Here you will find 14 point defects in crystals that contain phosphorus, each with its defect formation energy and outward shift of the neighbours. None of these values are measured. They come from SevenNet-l3i5 calculations run in SevenNet.

```
crystal,crystal structure,defect,defect formation energy (eV),mean outward shift of neighbours (Å)
Al5GaP6,P31m,"Ga-on-Al antisite (site 1 of 2), cell of 36 atoms",0.4,0.01
AlP,wurtzite,"P-on-Al antisite, cell of 36 atoms",0.5,-0.02
AlGaSbP,R3m,"Sb-on-Ga antisite, cell of 28 atoms",1.1,0.21
Ga2In6As7P,Pm,"As-on-In antisite (site 4 of 6), cell of 32 atoms",1.3,-0.09
Ga2AsP,R3m,"Ga-on-P antisite, cell of 28 atoms",1.5,0.04
Mg3P2,P-3m1,"Mg vacancy (4-fold site), cell of 29 atoms",1.5,0.10
GaP,zinc blende,"P vacancy, cell of 31 atoms",1.8,-0.08
Al2GaInP4,R3m,"P-on-Ga antisite, cell of 32 atoms",2.0,0.01
MoP,WC type,"P vacancy, cell of 35 atoms",2.3,0.00
GaInP2,R3m,"Ga vacancy, cell of 27 atoms",2.3,-0.70
In6SbP5,Cm,"In vacancy (site 6 of 6), cell of 35 atoms",2.6,-0.17
Al4InP5,R3m,"Al vacancy (site 2 of 4), cell of 29 atoms",4.1,-0.16
TaNbP2O10,P4mm,"O vacancy (site 3 of 4), cell of 27 atoms",6.1,0.26
LuPO4,I4_1/amd,"Lu vacancy, cell of 35 atoms",15.0,0.07
```

The defect formation energy ranges from 0.4 eV for the Ga-on-Al antisite in Al5GaP6 to 15.0 eV for the Lu vacancy in LuPO4. The defect formation energy and the outward shift of the neighbours do not follow each other in any clear way here.

Keep in mind that the defects are neutral and that their energies refer to exchange of atoms with the pure elements.